## Fermi velocity and Debye temperature across crystals of space group Cmmm

Calculations with PBE, run in VASP 6.6.1, supply the Fermi velocity and Debye temperature of the 12 crystals of space group Cmmm in the table. The mean atomic mass does not come from the calculations but follows directly from the formula.

```
crystal  mean Fermi velocity (×10⁵ m/s)  mean atomic mass (u)  elastic Debye temperature (K)
Ti2AlGa                            3.21                    48                            494
NbAl                               5.15                    60                            447
TiMo3                              4.27                    84                            420
NbMo3                              6.75                    95                            426
ZnAg3                             10.49                    97                            221
AgMo3                              5.62                    99                            274
TaAl                               5.65                   104                            326
Hf2AlGa                            4.46                   113                            301
TaCr                               5.07                   116                            326
TaMo                               6.50                   138                            312
HfW                                4.98                   181                            243
TaW                                6.32                   182                            267
```

The table shows a tendency for the mean atomic mass to decrease as the Debye temperature increases. Compare TaMo with ZnAg3: the Debye temperature of TaMo, 312 K, exceeds that of ZnAg3, 221 K, yet the mean atomic mass of TaMo, 138 u, is higher than the 97 u of ZnAg3. The 4 crystals that contain aluminium have a mean Debye temperature of 392 K, the others one of 311 K.